MACE 0.3.16 calculations with MACE-MPA-0 give the volume per atom and Young's modulus of the 14 crystals that contain hafnium listed here.

| crystal | volume per atom (Å³) | Young's modulus (GPa) |
|---|---|---|
| HfSiN2O (P2_1) | 15.600 | 81.14 |
| Hf2GaPt (Pmmm) | 18.204 | 126.60 |
| HfIrAs (half-Heusler) | 19.178 | 155.89 |
| HfNbRu2O8 (C2/m) | 11.826 | 176.72 |
| HfCoO3 (R3c) | 11.898 | 177.18 |
| Mg4HfSnO8 (P2/m) | 11.617 | 200.44 |
| HfCoNiSi2 (Cmme) | 13.574 | 220.46 |
| Ba3ZrHf2O9 (Cmmm) | 15.054 | 232.46 |
| HfGeSn2O8 (Pmmm) | 11.973 | 236.88 |
| Y4HfTi2SnO14 (C2/m) | 12.609 | 252.21 |
| HfTi2NbN4 (P4/mmm) | 10.573 | 322.75 |
| ZrHfTi4N6 (Pm) | 10.465 | 348.86 |
| ZrHf7N8 (P-6m2) | 11.742 | 375.37 |
| Hf2Ti2C3N (R-3m) | 11.317 | 447.93 |

Young's modulus and volume per atom tend to move in opposite directions across the table. One departure: Ba3ZrHf2O9 exceeds HfNbRu2O8 in Young's modulus (232.46 GPa against 176.72 GPa), while its volume per atom of 15.054 Å³ is larger than the 11.826 Å³ of HfNbRu2O8. Extremes of volume per atom: HfIrAs at 19.178 Å³ and ZrHfTi4N6 at 10.465 Å³. The 4 crystals that contain titanium have a mean volume per atom of 11.241 Å³, against 14.067 Å³ for the rest.